The table lists mean nearest-neighbour distance, density and formation energy for 13 crystals that contain aluminium. All values were obtained from PET-OMat-S+D3(BJ) calculations in UPET.

\begin{tabular}{lrrr}
\hline
crystal & mean nearest-neighbour distance (Å) & density (g/cm³) & formation energy (eV/atom) \\
\hline
AlGa2Sb3 (P3m1) & 2.66 & 5.090 & -0.077 \\
Al5Sb3Te3 (Pmm2) & 2.62 & 4.410 & -0.189 \\
Al2InSbAs2 (Imm2) & 2.52 & 4.615 & -0.206 \\
Al5GaSb2As4 (P1) & 2.49 & 4.179 & -0.262 \\
AlGaInAs3 (P1) & 2.48 & 4.911 & -0.282 \\
AlGa4In3Te8 (P3m1) & 2.67 & 5.456 & -0.289 \\
AlGaInP3 (Cm) & 2.39 & 3.853 & -0.369 \\
Al3Ga2InP6 (Pm) & 2.37 & 3.433 & -0.450 \\
Al6GaP7 (I-4m2) & 2.36 & 2.627 & -0.553 \\
AlGaInSe2S (Cm) & 2.43 & 4.447 & -0.630 \\
AlB5AsN5 (Cm) & 1.53 & 2.507 & -0.924 \\
AlB6N7 (Fmm2) & 1.47 & 2.439 & -1.202 \\
YScAl2N4 (Pmm2) & 2.09 & 4.756 & -1.540 \\
\hline
\end{tabular}

Where the formation energy is higher, the mean nearest-neighbour distance is usually larger too. This does not hold for Al2InSbAs2 and AlGa4In3Te8: Al2InSbAs2 has the higher formation energy (−0.206 eV/atom against −0.289 eV/atom), but its mean nearest-neighbour distance is smaller (2.52 Å against 2.67 Å). Likewise, Al3Ga2InP6 shows a higher formation energy than AlGaInSe2S (−0.450 eV/atom versus −0.630 eV/atom), while its mean nearest-neighbour distance (2.37 Å) is smaller than that of AlGaInSe2S (2.43 Å). We find the smallest mean nearest-neighbour distance for AlB6N7, 1.47 Å, and the largest for AlGa4In3Te8, 2.67 Å.